**Films that contain ruthenium and their mean nearest-neighbour distance and surface energy**

Here you find calculated mean nearest-neighbour distance and surface energy for 6 films that contain ruthenium. The method is MACE-MPA-0, and the program is MACE.

| crystal | crystal structure | film | mean nearest-neighbour distance (Å) | surface energy (J/m²) |
|---|---|---|---|---|
| RuPbO4(100) | P-42_1m | 4.7 Å | 1.893 | 0.3 |
| NiPd2RuGe2(001) | P-4m2 | 19.2 Å | 2.487 | 1.1 |
| RuSi(110) | CsCl type | 10.4 Å | 2.498 | 1.7 |
| Al2Ru(010) | Fddd | 8.0 Å | 2.545 | 2.0 |
| Zr3VRu3Si2(10-10) | P-62m | 11.5 Å | 2.592 | 2.4 |
| TaAlRu2(110) | P4/mmm | 4.4 Å | 2.604 | 2.2 |

Crystals with a larger mean nearest-neighbour distance tend to have a higher surface energy as well. Take TaAlRu2(110) and Zr3VRu3Si2(10-10). The mean nearest-neighbour distance of TaAlRu2(110) is larger (2.604 Å vs. 2.592 Å), but its surface energy is lower (2.2 J/m² vs. 2.4 J/m²). This goes against the trend. The mean nearest-neighbour distance spans from 1.893 Å for RuPbO4(100) to 2.604 Å for TaAlRu2(110).